Computed minimum direct gaps for crystals that contain sulfur

This table holds minimum direct gaps for 12 crystals that contain sulfur. The calculations used MS2 as implemented in VASP. Geometries were taken from an earlier relaxation with r2SCAN. The column with mean atomic mass needs no calculation. The formula fixes it. Not all of these crystals may be possible to make. Some are known only from calculations.

```
crystal     structure  mean atomic mass (u)  minimum direct gap (eV)
LiHS             Pcca                 13.34                     4.12
Cu4SiGeS6          P1                 45.60                     0.75
HfSnS4           Imma                 70.91                     0.77
Cu3PS3            R3c                 45.40                     1.89
Pb2SeS         P4/mmm                131.36                     0.38
Mg2ZnSe2S      Cmc2_1                 50.67                     3.09
BaSO4            Cmcm                 38.90                     6.31
Sc2Ge2Te4S         Cm                 86.40                     1.20
NbCu3Se2S2       Cmm2                 63.20                     2.03
GaCuS2           R-3m                 49.35                     1.47
Ag3AsS3           R3c                 70.67                     1.78
K2P4S7           C2/c                 32.81                     2.05
```

Where the mean atomic mass is higher, the minimum direct gap is usually smaller. Ag3AsS3 is an exception. Its mean atomic mass is higher than that of Cu4SiGeS6 (70.67 u against 45.60 u), but its minimum direct gap is larger (1.78 eV against 0.75 eV). A further case is Mg2ZnSe2S against Cu3PS3. With 50.67 u, Mg2ZnSe2S's mean atomic mass is higher than the 45.40 u of Cu3PS3. Even so, Mg2ZnSe2S's minimum direct gap of 3.09 eV is larger than the 1.89 eV of Cu3PS3. Across the table, the minimum direct gap ranges from 0.38 eV for Pb2SeS to 6.31 eV for BaSO4.